The following mean nearest-neighbour distance and surface energy values were obtained from MACE 0.3.16 calculations with MACE-MPA-0. The set comprised 11 films that contain palladium.

```
crystal        crystal structure    film  mean nearest-neighbour distance (Å)  surface energy (J/m²)
CdPdO2(110)                 Pmna   7.0 Å                                 2.04                  0.938
NiPdSi2(100)              Pmn2_1  10.2 Å                                 2.33                  1.544
FePdSi2(001)                P2_1  14.0 Å                                 2.34                  1.473
CoPdSi2(100)                P2_1   9.3 Å                                 2.37                  1.112
Co2Pd(11-20)           CdI2 type   3.9 Å                                 2.40                  1.919
MnCo2Pd(110)                P4mm   5.8 Å                                 2.46                  1.833
PdSi(001)                   Pnma  15.2 Å                                 2.46                  1.469
NiPd(11-20)              WC type   5.3 Å                                 2.46                  1.605
MnFePdSi(110)              F-43m   8.2 Å                                 2.47                  1.504
Cu3Pd(311)            Cu3Au type   6.6 Å                                 2.54                  1.534
PdSb(10-10)            NiAs type  10.6 Å                                 2.72                  0.574
```

Sorting the entries by mean nearest-neighbour distance did not bring any order into the surface energy.